Each row is one of 9 point defects in crystals that contain silicon. The columns give the outward shift of the neighbours, gap between filled and empty levels and defect formation energy. These are calculated values (r2SCAN, the unnamed code).

```
crystal    crystal structure                                                             defect  mean outward shift of neighbours (Å)  gap between filled and empty levels (eV)  defect formation energy (eV)
Si5GeN8                   Pm                          N vacancy (site 2 of 8), cell of 27 atoms                                 -0.09                                       0.3                         4.736
Si3N4                 P6_3/m                          N vacancy (site 2 of 2), cell of 41 atoms                                 -0.08                                       0.0                         6.274
Ge2SiN4                   Cc                                       Si vacancy, cell of 27 atoms                                  0.15                                       0.7                        10.195
Co2SiGe                 P2_1  Si-on-Co antisite (next to 6 Co, 3 Ge and 4 Si), cell of 32 atoms                                  0.01                                       0.0                         3.280
CaCdSi2O6               C2/c                                       Cd vacancy, cell of 39 atoms                                  0.09                                       0.0                         6.370
SiGeO4                  Cmmm                O vacancy (next to 2 Ge and 1 Si), cell of 47 atoms                                 -0.02                                       3.6                         4.966
Si2Te                      –                 Si vacancy (next to 4 Si), sheet, cell of 23 atoms                                 -0.37                                       0.0                         2.604
HfSiO4              I4_1/amd                                        O vacancy, cell of 35 atoms                                 -0.21                                       3.5                         6.192
Si15Ge                    Cm                        Si vacancy (site 8 of 15), cell of 47 atoms                                 -0.15                                       0.0                         3.181
```

As a rule, a higher defect formation energy comes with a larger outward shift of the neighbours. There may be exceptions. The trend is not strict. For the O vacancy in HfSiO4 the defect formation energy is 6.192 eV, for the Si-on-Co antisite in Co2SiGe it is 3.280 eV. So the O vacancy in HfSiO4 has the higher defect formation energy. But the outward shift of the neighbours of the O vacancy in HfSiO4 (-0.21 Å) is smaller than that of the Si-on-Co antisite in Co2SiGe (0.01 Å). The Si vacancy in Si2Te has the smallest outward shift of the neighbours of all entries. The Si vacancy in Ge2SiN4 has the largest outward shift of the neighbours.

Each defect is neutral. Its energy counts atoms that are exchanged with the pure elements.